For 12 crystals of the Cu3Au type I have computed the volumes per atom with TPSS, using VASP. The results are collected in the table below. Note that only the mean atomic mass is not calculated here: it is determined by the formula.

```
crystal  volume per atom (Å³)  mean atomic mass (u)
MgPb3                   28.73                161.48
Ti3Zn                   15.64                 52.25
TiPt3                   15.13                158.28
VAu3                    17.05                160.46
AgPt3                   15.61                173.28
TiCu3                   13.11                 59.63
TiAg3                   17.44                 92.87
Al3Ag                   16.55                 47.20
VRh3                    13.47                 89.92
FeCo3                   10.82                 58.16
Al3In                   18.65                 48.94
ZnAg3                   16.28                 97.25
```

The volume per atom ranges from 10.82 Å³ for FeCo3 to 28.73 Å³ for MgPb3. I can see no clear relation between mean atomic mass and volume per atom in this table.